### On the maximum zone-centre phonon frequency without LO shift, density, lattice parameter a and longitudinal speed of sound of crystals of the Cu3Au type

The table that follows gives calculated values of maximum zone-centre phonon frequency without LO shift, density, lattice parameter a and longitudinal speed of sound for 13 crystals of the Cu3Au type. All calculations were run in MACE with MACE-MPA-0.

```json
[
  {"crystal": "Al3Rh", "max. phonon at Γ, no LO shift (cm⁻¹)": 339.0, "density (g/cm³)": 5.31, "a (Å)": 3.86, "longitudinal speed of sound (km/s)": 6.32},
  {"crystal": "LuAl3", "max. phonon at Γ, no LO shift (cm⁻¹)": 267.0, "density (g/cm³)": 5.75, "a (Å)": 4.20, "longitudinal speed of sound (km/s)": 5.31},
  {"crystal": "ScGa3", "max. phonon at Γ, no LO shift (cm⁻¹)": 240.3, "density (g/cm³)": 6.01, "a (Å)": 4.13, "longitudinal speed of sound (km/s)": 4.86},
  {"crystal": "YNi3", "max. phonon at Γ, no LO shift (cm⁻¹)": 224.1, "density (g/cm³)": 7.58, "a (Å)": 3.87, "longitudinal speed of sound (km/s)": 5.20},
  {"crystal": "NbZn3", "max. phonon at Γ, no LO shift (cm⁻¹)": 237.0, "density (g/cm³)": 7.82, "a (Å)": 3.94, "longitudinal speed of sound (km/s)": 6.05},
  {"crystal": "LuGa3", "max. phonon at Γ, no LO shift (cm⁻¹)": 172.8, "density (g/cm³)": 8.56, "a (Å)": 4.21, "longitudinal speed of sound (km/s)": 3.90},
  {"crystal": "LuIn3", "max. phonon at Γ, no LO shift (cm⁻¹)": 125.9, "density (g/cm³)": 8.87, "a (Å)": 4.60, "longitudinal speed of sound (km/s)": 3.25},
  {"crystal": "Ni3Ge", "max. phonon at Γ, no LO shift (cm⁻¹)": 256.4, "density (g/cm³)": 9.03, "a (Å)": 3.58, "longitudinal speed of sound (km/s)": 5.77},
  {"crystal": "Co3Au", "max. phonon at Γ, no LO shift (cm⁻¹)": 199.8, "density (g/cm³)": 12.23, "a (Å)": 3.70, "longitudinal speed of sound (km/s)": 4.88},
  {"crystal": "TaRh3", "max. phonon at Γ, no LO shift (cm⁻¹)": 203.5, "density (g/cm³)": 13.67, "a (Å)": 3.90, "longitudinal speed of sound (km/s)": 5.95},
  {"crystal": "MnPt3", "max. phonon at Γ, no LO shift (cm⁻¹)": 187.7, "density (g/cm³)": 17.52, "a (Å)": 3.93, "longitudinal speed of sound (km/s)": 4.55},
  {"crystal": "FePt3", "max. phonon at Γ, no LO shift (cm⁻¹)": 183.7, "density (g/cm³)": 17.80, "a (Å)": 3.91, "longitudinal speed of sound (km/s)": 4.62},
  {"crystal": "AuPt3", "max. phonon at Γ, no LO shift (cm⁻¹)": 163.2, "density (g/cm³)": 20.14, "a (Å)": 4.01, "longitudinal speed of sound (km/s)": 3.68}
]
```

A higher longitudinal speed of sound generally goes along with a higher maximum zone-centre phonon frequency without LO shift in this table. A comparison of NbZn3 with LuAl3 runs the other way. With 6.05 km/s against 5.31 km/s, the longitudinal speed of sound of NbZn3 is higher, while its maximum zone-centre phonon frequency without LO shift, 237.0 cm⁻¹ against 267.0 cm⁻¹, is lower. In the case of TaRh3 and ScGa3, the trend fails as well. With 5.95 km/s, the longitudinal speed of sound of TaRh3 is higher than that of ScGa3 (4.86 km/s), whereas the maximum zone-centre phonon frequency without LO shift of TaRh3, at 203.5 cm⁻¹, is lower than the 240.3 cm⁻¹ of ScGa3.